# Point defects in crystals that contain carbon: distance to the site's neighbours, change in volume per atom and substitution energy

The table lists the distance to the site's neighbours, change in volume per atom and substitution energy of 13 point defects in crystals that contain carbon, calculated with MACE-MPA-0 in MACE 0.3.16.

\begin{tabular}{lrrrrr}
\hline
crystal & crystal structure & defect & mean distance to neighbours (Å) & change in volume (\%) & substitution energy (eV) \\
\hline
Si4Ge3C & Amm2 & Bi-doped, cell of 32 atoms & 2.597 & 2.988 & 0.152 \\
HfNb3C2N2 & P-6m2 & S-doped, cell of 32 atoms & 2.454 & 3.005 & 1.448 \\
Si5Ge3C2 & R3m & In-doped, cell of 30 atoms & 2.445 & 2.238 & -0.370 \\
Hf2Ti2CN3 & P4/mmm & O-doped, cell of 32 atoms & 2.332 & 0.582 & -3.401 \\
TaC & WC type & O-doped, cell of 36 atoms & 2.315 & 0.205 & -2.209 \\
ZrTa4C5 & I4/m & N-doped, cell of 30 atoms & 2.286 & -0.202 & -1.181 \\
TiSiC2 & P3m1 & Sc-doped, cell of 36 atoms & 2.214 & 1.323 & 0.297 \\
Ti2CN & P4/mmm & Sn-doped, cell of 32 atoms & 2.192 & 1.576 & 5.908 \\
Nb2C & CdI2 type & N-doped, cell of 27 atoms & 2.188 & -0.237 & -0.721 \\
SiC & P6\_3mc & Mo-doped, cell of 48 atoms & 2.005 & 1.118 & 3.320 \\
Si3C & P3m1 & B-doped, cell of 36 atoms & 1.992 & 0.342 & -0.402 \\
SnC3O8 & C2 & Al-doped, cell of 24 atoms & 1.755 & 12.128 & -5.608 \\
C & I4\_1/amd & N-doped, −1\% biaxial strain in the (001) plane, cell of 32 atoms & 1.575 & 0.050 & 1.121 \\
\hline
\end{tabular}

The substitution energy ranges from -5.608 eV for Al-doped SnC3O8 to 5.908 eV for Sn-doped Ti2CN. The values show no clear connection between change in volume per atom and substitution energy.